## Mean nearest-neighbour distance, elastic constant C13 and shear modulus of crystals of space group R3m

We calculated the mean nearest-neighbour distance, elastic constant C13 and shear modulus of 8 crystals of space group R3m with PET-MAD-S 1.6, running the calculations in UPET. The table gathers the results. The mean atomic mass in the table is not a result of the calculations. It follows directly from the chemical formula.

| crystal | mean nearest-neighbour distance (Å) | C13 (GPa) | shear modulus (GPa) | mean atomic mass (u) |
|---|---|---|---|---|
| Ga6InSb7 | 2.6662 | 23.7 | 27 | 98.96 |
| Ga2In2SbAs3 | 2.5350 | 29.4 | 29 | 89.45 |
| Ga5As4P | 2.4248 | 29.5 | 42 | 67.93 |
| GaAlAs2 | 2.4566 | 31.7 | 40 | 61.64 |
| Mg4CdS5 | 2.4598 | 40.2 | 19 | 36.99 |
| HfSiC2 | 1.9584 | 92.2 | 63 | 57.65 |
| TiAlCN | 2.0838 | 118.5 | 199 | 25.22 |
| Zr2HfNb2N5 | 2.2308 | 169.2 | 115 | 61.68 |

As a rough rule, crystals with a larger mean nearest-neighbour distance tend to have a lower shear modulus. Ga6InSb7 and Mg4CdS5 run against this tendency. Ga6InSb7 has the larger mean nearest-neighbour distance of the two (2.6662 Å and 2.4598 Å), while its shear modulus is higher (27 GPa and 19 GPa).